## Crystals of the Cu3Au type and their Fermi velocity and lattice parameter a

Below you'll find the Fermi velocity and lattice parameter a of 9 crystals of the Cu3Au type. Everything was calculated in SIESTA at the vdW-DF-cx level. The mean atomic mass is fixed by the formula alone and isn't an output of the calculations.

| crystal | mean Fermi velocity (×10⁵ m/s) | mean atomic mass (u) | a (Å) |
|---|---|---|---|
| InAg3 | 12.66 | 109.61 | 4.173 |
| YIn3 | 7.43 | 108.34 | 4.588 |
| ScIn3 | 6.51 | 97.35 | 4.480 |
| TaIr3 | 6.17 | 189.40 | 3.893 |
| NbIr3 | 6.13 | 167.39 | 3.891 |
| LaIn3 | 5.94 | 120.84 | 4.733 |
| NbRh3 | 5.28 | 100.41 | 3.859 |
| Fe3Pt | 3.18 | 90.65 | 3.678 |
| TiPd3 | 2.52 | 91.78 | 3.871 |

The range of lattice parameter a runs from 3.678 Å for Fe3Pt up to 4.733 Å for LaIn3. There's a general trend here: the larger the lattice parameter a, the higher the Fermi velocity, more or less. It doesn't hold for LaIn3 compared with InAg3. Its lattice parameter a is larger (4.733 Å against 4.173 Å), yet its Fermi velocity, at 5.94 ×10⁵ m/s, is lower than that of InAg3, at 12.66 ×10⁵ m/s. If you split off the 4 crystals that contain indium, their average lattice parameter a is 4.494 Å, compared with 3.838 Å for the others. Lattice parameter a increases step by step as one element moves down its group: ScIn3 4.480 Å, YIn3 4.588 Å, LaIn3 4.733 Å.